Comparing films that contain phosphorus by band gap, ionisation energy and electron affinity

Here we look at 10 films that contain phosphorus. For each one, the table gives the band gap, ionisation energy and electron affinity as calculated with vdW-DF-cx using SIESTA 5.4.2. These calculations start from structures that had already been relaxed with PBEsol.

| crystal | crystal structure | film | band gap (eV) | ionisation energy (eV) | electron affinity (eV) |
|---|---|---|---|---|---|
| TaPO5(100) | P4/nmm | 6.5 Å | 2.90 | 7.9 | 5.033 |
| Al2AsP(11-20) | R3m | 3.9 Å | 2.14 | 5.7 | 3.568 |
| AlGa4P5(11-20) | R3m | 7.7 Å | 1.18 | 5.3 | 4.139 |
| AlIn4As3P2(100) | I-4m2 | 4.2 Å | 1.70 | 5.2 | 3.510 |
| Ga3AsP2(100) | Cmc2_1 | 11.6 Å | 1.39 | 5.2 | 3.762 |
| BPC2(110) | P222_1 | 8.6 Å | 0.36 | 5.1 | 4.757 |
| In5SbP4(11-20) | R3m | 8.5 Å | 1.16 | 4.9 | 3.761 |
| B2PN(11-20) | R3m | 8.7 Å | 0.20 | 4.9 | 4.662 |
| Mg2Be4P3N(010) | Cm | 5.3 Å | 0.66 | 4.8 | 4.147 |
| Mg3P2(11-20) | P-3m1 | 8.3 Å | 1.04 | 4.2 | 3.177 |

Next, compare band gap and ionisation energy. In this table, a larger band gap usually goes along with a higher ionisation energy. Not every pair follows it. Compare Mg3P2(11-20) and B2PN(11-20): the band gap of Mg3P2(11-20) is 1.04 eV, that of B2PN(11-20) is 0.20 eV, but for the ionisation energy we find 4.2 eV for Mg3P2(11-20) and 4.9 eV for B2PN(11-20), so the ionisation energy of Mg3P2(11-20) is lower. Looking down the column, TaPO5(100) has the highest ionisation energy in the table (7.9 eV), while Mg3P2(11-20) has the lowest (4.2 eV).